The table below lists the mean nearest-neighbour distance and density of 13 crystals of space group P4mm, as calculated with SevenNet-0 in SevenNet 0.13.0. The mean atomic mass is not a result of the calculations. It follows directly from the chemical formula.

```
crystal,mean nearest-neighbour distance (Å),density (g/cm³),mean atomic mass (u)
ReMoO6,1.8220,5.54,47
Re2MoTeO12,1.8737,5.80,49
ZrTi2Pb3O9,2.0462,7.41,64
SrTi2PbO6,2.0603,6.43,49
Sr2SnPbO6,2.2074,6.62,60
Ta3VS10,2.2906,3.27,65
Li2Be2GeS,2.3561,2.86,23
Co2NiAg,2.4717,9.44,71
MnFeNi9Pt,2.4849,10.11,70
CoNiPtRu,2.5727,13.63,103
La2SnPbO2,2.6403,7.19,106
RbNaHI,2.7160,2.78,59
SrZrIn3Sn3,3.1653,6.90,110
```

The density ranges from 2.78 g/cm³ for RbNaHI to 13.63 g/cm³ for CoNiPtRu. Crystals with a higher density mostly have a higher mean atomic mass as well. Not every pair fits, however. For MnFeNi9Pt and SrZrIn3Sn3 the density is 10.11 g/cm³ and 6.90 g/cm³, and the mean atomic mass is 70 u and 110 u, so the higher density here goes with the lower mean atomic mass. Although the atoms of SrZrIn3Sn3 are heavier on average than those of MnFeNi9Pt, SrZrIn3Sn3 has the lower density. The reason is its larger volume per atom, 26.5 Å³ compared with 11.4 Å³, since density equals mean atomic mass over volume per atom. The mean density is 11.06 g/cm³ for the 3 crystals that contain nickel and 5.48 g/cm³ for the rest of the table.

These calculations cannot tell us whether every crystal listed can be made in practice, and several exist only on paper.